The following table gives ionisation energy, minimum direct gap and electron affinity for 8 films with (0001) faces. The values were obtained from PBEsol calculations performed with Quantum ESPRESSO 7.5. The crystal structures had been relaxed beforehand with PBE.

| crystal | crystal structure | film | ionisation energy (eV) | minimum direct gap (eV) | electron affinity (eV) |
|---|---|---|---|---|---|
| Ge15Sb2N18(0001) | – | 8 Å, Sb at the surface | 5.17 | 0.71 | 4.46 |
| Ge15As2N18(0001) | – | 8 Å, As at the surface | 5.55 | 0.94 | 4.67 |
| Si3N4(0001) | P6_3/m | 5.9 Å | 6.20 | 2.25 | 3.95 |
| SnO2(0001) | P3_121 | 12.8 Å | 7.41 | 1.43 | 5.99 |
| MgO(0001) | P6_3/mmc | 10.6 Å | 5.59 | 3.37 | 2.32 |
| MgSiO3(0001) | R-3 | 9.1 Å | 5.20 | 4.23 | 1.12 |
| Al2O3(0001) | R-3c | 8.7 Å | 6.61 | 4.69 | 1.95 |
| Si(0001) | P6_3/mmc | 12.7 Å, H-capped | 4.53 | 1.19 | 3.88 |

The table shows electron affinity and minimum direct gap moving in opposite directions: where the electron affinity is larger, the minimum direct gap is mostly smaller. The tendency does not hold for SnO2(0001) compared with Ge15Sb2N18(0001). Although the electron affinity of SnO2(0001) is larger, 5.99 eV as opposed to 4.46 eV, its minimum direct gap of 1.43 eV is larger than the 0.71 eV of Ge15Sb2N18(0001). For the 4 crystals that contain oxygen, the minimum direct gap averages 3.43 eV. The remaining crystals average 1.27 eV. Among the crystals listed, Al2O3(0001) has the largest minimum direct gap (4.69 eV) and Ge15Sb2N18(0001) the smallest (0.71 eV).